# Calculated Debye temperature, lattice parameter b and bulk modulus of crystals of space group C2/m that contain selenium

For each of 6 crystals of space group C2/m that contain selenium, the table shows the Debye temperature, lattice parameter b and bulk modulus. These are calculated values (LDA, CP2K).

```
crystal	elastic Debye temperature (K)	b (Å)	bulk modulus (GPa)
GeSn2Se4	202.2	3.8795	50.77
Ge7TeSe6	344.1	3.9463	67.67
Ca5SeS4	447.5	3.9871	64.29
GeSn2Te2Se2	177.8	4.0138	52.21
Sn7TeSe6	250.3	4.2096	57.27
Pb7TeSe6	213.2	4.2830	57.06
```

By bulk modulus, Ge7TeSe6 comes out on top with 67.67 GPa and GeSn2Se4 at the bottom with 50.77 GPa. On the whole, the bulk modulus and the Debye temperature rise together, though not in every case. The tendency does not hold for Ge7TeSe6 and Ca5SeS4. With 67.67 GPa, Ge7TeSe6 has a higher bulk modulus than Ca5SeS4 (64.29 GPa), while its Debye temperature, 344.1 K, is lower than that of Ca5SeS4 (447.5 K). The mean bulk modulus is 53.42 GPa among the 3 crystals that contain tin and 63.01 GPa among the others. Here is a series in which a single element moves down its group: Ge7TeSe6 67.67 GPa, Sn7TeSe6 57.27 GPa, Pb7TeSe6 57.06 GPa. The bulk modulus goes down at every step.